Calculations with PBEsol in VASP gave the lattice parameter a, maximum atomic spin moment and formation energy for 6 crystals with the spinel structure, which are tabulated below.

```
crystal,a (Å),max. spin moment of an atom (μB),formation energy (eV/atom)
Cr2HgS4,10.1676,2.9,-0.585
LiTi2Te4,11.3781,0.4,-0.693
LiCo2O4,7.9311,0.4,-1.427
TiCu2O4,8.3458,0.6,-1.552
Mn2FeO4,8.3318,3.7,-1.564
Cr2CuSe4,10.2235,2.8,-0.448
```

Across the table, the formation energy and the lattice parameter a mostly increased together. The tendency did not hold for Cr2HgS4 compared with LiTi2Te4: with a higher formation energy (-0.585 eV/atom against -0.693 eV/atom), Cr2HgS4 had a smaller lattice parameter a, 10.1676 Å against 11.3781 Å. The extremes of the formation energy were -0.448 eV/atom for Cr2CuSe4 and -1.564 eV/atom for Mn2FeO4.